Formation energy, density and mean nearest-neighbour distance for a set of crystals of space group P4/mmm that contain antimony

The table below lists the formation energy, density and mean nearest-neighbour distance of 19 crystals of space group P4/mmm that contain antimony, calculated with PBEsol in VASP 6.6.1. The mean atomic mass is taken from the formula of each crystal, not from the calculations.

```
crystal,formation energy (eV/atom),density (g/cm³),mean atomic mass (u),mean nearest-neighbour distance (Å)
Zn4Sb2S,0.1426,5.8,77,2.657
LiCu4Sb2P,-0.0088,5.5,67,2.433
FePd6Sb,-0.2395,11.3,102,2.718
NaSbTe2,-0.3390,5.7,100,3.052
BaSrBiSb5,-0.4599,7.4,130,3.423
LiSbS2,-0.6797,4.1,48,2.616
Mg6SbPN2,-0.7399,3.5,33,2.282
Cs2AuSbI6,-0.9217,5.4,135,3.145
Sr6SbPN2,-0.9235,4.5,71,2.739
SrCa2SbN,-1.1001,4.2,61,2.649
Ca6SbPN2,-1.1380,3.3,42,2.555
K3Bi2SbO9,-1.3048,6.3,53,2.214
InPb2SbO6,-1.3345,9.0,75,2.155
RbKSb2O6,-1.5715,6.0,46,2.170
NbPb2SbO6,-1.6470,8.6,73,2.199
Na2NbSbO6,-2.0974,4.9,36,2.127
K2NbSbO6,-2.1438,5.1,39,2.152
Cs2CuSbF6,-2.1973,4.9,57,2.327
Ca2ScSbO6,-2.6271,4.5,34,2.097
```

The mean nearest-neighbour distance is largest for BaSrBiSb5 and smallest for Ca2ScSbO6, with values of 3.423 Å and 2.097 Å. Where the formation energy is higher, the mean nearest-neighbour distance is mostly larger as well. LiCu4Sb2P goes against this trend. Its formation energy is higher than that of Cs2AuSbI6, -0.0088 eV/atom against -0.9217 eV/atom. Yet its mean nearest-neighbour distance is smaller, 2.433 Å against 3.145 Å. InPb2SbO6 and Cs2CuSbF6 form a further exception. The formation energy of InPb2SbO6 is higher (-1.3345 eV/atom versus -2.1973 eV/atom), while its mean nearest-neighbour distance (2.155 Å) is smaller than that of Cs2CuSbF6 (2.327 Å). For Mg6SbPN2 2.282 Å, Ca6SbPN2 2.555 Å, Sr6SbPN2 2.739 Å, where a single element moves down its group, the mean nearest-neighbour distance rises from each crystal to the next.